This table holds formation energy, band gap and mean nearest-neighbour distance of 10 crystals of space group Fm-3m. None of it is measured. I calculated everything with PBE in SIESTA.

<table>
<tr><th>crystal</th><th>formation energy (eV/atom)</th><th>band gap (eV)</th><th>mean nearest-neighbour distance (Å)</th></tr>
<tr><td>Ba2YTaO6</td><td>-3.3155</td><td>3.3</td><td>2.23</td></tr>
<tr><td>Ba2ZrHfO6</td><td>-3.4250</td><td>3.2</td><td>2.28</td></tr>
<tr><td>Cs2AlInCl6</td><td>-1.9072</td><td>2.8</td><td>2.72</td></tr>
<tr><td>BaSrTi2O6</td><td>-3.2650</td><td>1.7</td><td>2.16</td></tr>
<tr><td>ZrVCl6</td><td>-1.6862</td><td>0.7</td><td>2.45</td></tr>
<tr><td>Sr6BiSbN2</td><td>-1.1038</td><td>0.2</td><td>2.83</td></tr>
<tr><td>NiW3</td><td>0.2635</td><td>0.0</td><td>2.69</td></tr>
<tr><td>Sr2MgReSe6</td><td>-0.8650</td><td>0.0</td><td>2.72</td></tr>
<tr><td>WMo3</td><td>-0.0077</td><td>0.0</td><td>2.75</td></tr>
<tr><td>ZrTaF6</td><td>-3.0288</td><td>0.0</td><td>2.06</td></tr>
</table>

Crystals with a larger mean nearest-neighbour distance mostly have a higher formation energy too. Ba2ZrHfO6 and ZrTaF6 go against this. Ba2ZrHfO6 has the larger mean nearest-neighbour distance (2.28 Å against 2.06 Å), yet its formation energy is lower: -3.4250 eV/atom against -3.0288 eV/atom. For Cs2AlInCl6 and NiW3 the mean nearest-neighbour distance is almost equal (2.72 Å, 2.69 Å). Their formation energies differ clearly, -1.9072 eV/atom and 0.2635 eV/atom. The mean nearest-neighbour distance ranges from 2.06 Å for ZrTaF6 to 2.83 Å for Sr6BiSbN2.